This entry gives the calculated change in volume per atom, distance to the site's neighbours and substitution energy for 14 tin-doped crystals, obtained with r2SCAN in VASP.

| crystal | crystal structure | defect | change in volume (%) | mean distance to neighbours (Å) | substitution energy (eV) |
|---|---|---|---|---|---|
| GaCuS2 | I-42d | Sn-doped, cell of 32 atoms | 2.60 | 2.5667 | 2.1 |
| AgSbO3 | Fd-3m | Sn-doped, cell of 40 atoms | 0.28 | 2.0499 | 1.1 |
| AlGaCu2O4 | P-3m1 | Sn-doped, cell of 32 atoms | 4.07 | 2.0677 | 3.4 |
| V5S4 | I4/m | Sn-doped, cell of 27 atoms | 4.23 | 2.6595 | 5.2 |
| Nb3Al | Pm-3n | Sn-doped, cell of 32 atoms | 0.91 | 2.9643 | 0.0 |
| GaBO3 | R-3c | Sn-doped, cell of 40 atoms | 4.20 | 2.1974 | 3.0 |
| V3Ge | Pm-3n | Sn-doped, cell of 32 atoms | 1.68 | 2.7439 | 1.2 |
| AlGaSbAs | Pmm2 | Sn-doped, cell of 32 atoms | 2.02 | 2.7483 | 1.2 |
| GaIn5N6 | P31m | Sn-doped, cell of 36 atoms | 0.45 | 2.1136 | 0.7 |
| In3SbAs2 | I-4m2 | Sn-doped, cell of 30 atoms | −0.40 | 2.7579 | 1.1 |
| RuBiO3 | R3c | Sn-doped, cell of 30 atoms | −1.91 | 2.2467 | −0.4 |
| Ga4GeO8 | C2/m | Sn-doped, cell of 26 atoms | 5.15 | 2.0871 | 2.6 |
| InAgSe2 | R-3m | Sn-doped, cell of 28 atoms | 0.12 | 2.7943 | 0.4 |
| AlInSbP | P3m1 | Sn-doped, cell of 36 atoms | 0.14 | 2.7083 | 1.0 |

In most pairs of crystals, the one with the larger change in volume per atom also has the higher substitution energy. Sn-doped Nb3Al runs against this trend. Its change in volume per atom is larger than that of Sn-doped In3SbAs2 (0.91 % against −0.40 %), yet its substitution energy is lower (0.0 eV against 1.1 eV). Of all entries, Sn-doped V5S4 has the highest substitution energy (5.2 eV) and Sn-doped RuBiO3 the lowest substitution energy (−0.4 eV). The defects considered are neutral. Their energies take the pure elements as the reservoir for exchanged atoms.